Band gaps in crystals of space group Cm that contain nitrogen

For 6 crystals of space group Cm that contain nitrogen, the table gives the band gaps as calculated with BLYP in SIESTA. All structures here are relaxed beforehand with PBEsol. The formula gives the mean atomic mass directly, independent of the calculations.

```
crystal     mean atomic mass (u)  band gap (eV)
Sc3Ga2InN6                 39.43            1.4
Sc2AlInN4                  35.97            1.4
AlGa3In2N6                 45.82            0.9
ZrHfW2N4O4                 63.12            1.1
Sc3Al2InN6                 32.31            1.3
Ta2WMoN4                   87.21            0.0
```

On the whole, the crystals with the higher mean atomic mass have the smaller band gap. Compare Sc3Ga2InN6 and Sc3Al2InN6. The mean atomic mass of Sc3Ga2InN6 is higher, 39.43 u against 32.31 u, but its band gap is larger: 1.4 eV against 1.3 eV. If we take the 3 crystals that contain scandium, their band gap averages 1.4 eV. The rest average 0.7 eV. As a rule, BLYP underestimates band gaps compared with measurement.